**Computed effective hole mass and minimum direct gap for crystals that contain nitrogen**

For 16 crystals that contain nitrogen, the effective hole mass and minimum direct gap were computed with LDA in VASP 6.6.1, and the results appear in the table. The calculations started from structures that had already been relaxed with PBE.

```
crystal     structure  hole mass (mₑ)  minimum direct gap (eV)
YSc2N3           Cmcm            0.34                    0.410
Y2ScInN4        I-4m2            0.41                    0.729
Sc4InN5          I4/m            0.43                    1.425
Y6AlGaN8         C2/m            0.45                    0.763
Sc2InBN4        I-4m2            0.52                    0.595
Al3GaIn2N6       P3m1            0.54                    1.012
Sc3AlInN5         R3m            0.60                    1.546
Sc2Ga3InN6       P3m1            0.61                    0.794
Zr3N4           Fd-3m            0.63                    0.670
Hf3N4           Fd-3m            0.64                    0.942
Y6GaInN8         C2/m            0.64                    0.864
Sc3AlGaN5         R3m            0.65                    1.438
AlN          wurtzite            0.66                    4.046
Sc2AlInN4       I-4m2            0.68                    1.459
ZrSiN2O            Cm            1.36                    2.623
HfSiN2O            Cm            1.38                    2.921
```

The effective hole mass ranged from 0.34 mₑ for YSc2N3 to 1.38 mₑ for HfSiN2O. The effective hole mass and the minimum direct gap tended to go up together in this table.

The tendency did not hold for Zr3N4 and Sc4InN5. Although Zr3N4 had the larger effective hole mass, 0.63 mₑ against 0.43 mₑ, its minimum direct gap was smaller (0.670 eV against 1.425 eV). The comparison of Hf3N4 with Sc3AlInN5 turned up a further case. The effective hole mass of Hf3N4 was larger (0.64 mₑ versus 0.60 mₑ), and yet the minimum direct gap of Hf3N4 was smaller (0.942 eV versus 1.546 eV). Sc3AlGaN5 and AlN matched closely in effective hole mass, with 0.65 mₑ and 0.66 mₑ, while their minimum direct gaps of 1.438 eV and 4.046 eV were clearly apart.